Below are calculated band gaps for 10 crystals of space group Cm. The calculations used revPBE and ran in GPAW. The crystal structures were relaxed beforehand with a different method, PBEsol. Unlike the other values, the mean atomic mass is fixed by the formula alone.

| crystal | mean atomic mass (u) | band gap (eV) |
|---|---|---|
| TiCrCN | 31 | 0.000 |
| ZnCoO2 | 39 | 0.000 |
| B2PN | 17 | 0.835 |
| AlInBN3 | 32 | 1.794 |
| In2SiGeO7 | 40 | 2.656 |
| Ga3InAsP3 | 61 | 1.119 |
| Al3SbAsP | 51 | 0.953 |
| Si4Ge5Sn | 59 | 0.165 |
| Hg2SeS | 128 | 0.000 |
| TaNbVTe6 | 121 | 0.000 |

Split the table in two. The 3 crystals that contain indium average 1.856 eV in band gap, the rest 0.279 eV. Does the band gap follow the mean atomic mass here? Not in any clear way.